A comparison of minimum direct gaps in crystals that contain carbon

In the following table, 8 crystals that contain carbon are compared by their minimum direct gaps. These values come from calculations with PBEsol0 in VASP 6.6.1. The crystal structures used here had been relaxed beforehand with a different method, PBEsol. Unlike the other columns, the mean atomic mass was not calculated in the runs but simply worked out from the formula.

```
crystal,mean atomic mass (u),minimum direct gap (eV)
SiC (P6_3mc),20,5.1
SiC (P3m1),20,4.8
TiSiC2 (P-4m2),25,2.3
TiSiC2 (P3m1),25,2.1
GeSiC2 (P-4m2),31,3.3
Si3GeSnC3 (C2),39,1.7
Sr6SeCN2 (P4/mmm),64,1.1
Sr6TeCN2 (P4/mmm),69,1.3
```

The largest minimum direct gap is found for SiC (P6_3mc) and the smallest for Sr6SeCN2, with values of 5.1 eV and 1.1 eV. In most cases, a crystal with a higher mean atomic mass has a smaller minimum direct gap. GeSiC2 and TiSiC2 (P3m1) go against this tendency. GeSiC2 has the higher mean atomic mass of the two (31 u against 25 u), but its minimum direct gap (3.3 eV) is larger than that of TiSiC2 (P3m1) (2.1 eV). Calculations like these do not show whether all of these crystals can actually be made, and some of them exist only on paper.